Results for crystals that contain cobalt: maximum atomic spin moments

For 14 crystals that contain cobalt, the maximum atomic spin moments were calculated with r2SCAN using the unnamed code. The results are collected in the following table. The atomic positions and cell parameters were fixed at the result of a preceding relaxation with PBE. Mean atomic masses are included for reference. They follow from the formula and are not outputs of the calculations.

```
crystal,structure,mean atomic mass (u),max. spin moment of an atom (μB)
TaCo8NiW2,Pmm2,89.90,0.7
TiAl2Co3,Pmma,46.44,0.8
CoSi,CsCl type,43.51,1.0
Al2CoPt,P4/mmm,76.99,1.1
TiNbAl2Co4,R-3m,53.81,1.1
GaTlCo4Re2,R-3m,110.28,1.5
CoAu,P4/mmm,127.95,2.1
CsLiCoF4,P4/mmm,39.25,2.6
Ce2ZrCoO6,Fm-3m,52.64,2.6
Fe3Co,Cmmm,56.62,2.8
Fe2CoNi,Cm,57.33,2.9
Fe7Co6Ni,P2/m,57.37,3.1
Fe2CoPd,P4/mmm,69.26,3.2
FeCoPd2,P4/mmm,81.90,3.4
```

Sorting the crystals by mean atomic mass does not bring out any consistent trend in the maximum atomic spin moment. No crystal in the table exceeds the maximum atomic spin moment of FeCoPd2, which is 3.4 μB, and none falls below that of TaCo8NiW2, which is 0.7 μB. The mean maximum atomic spin moment is 3.1 μB for the 5 crystals that contain iron and 1.5 μB for all other crystals in the table.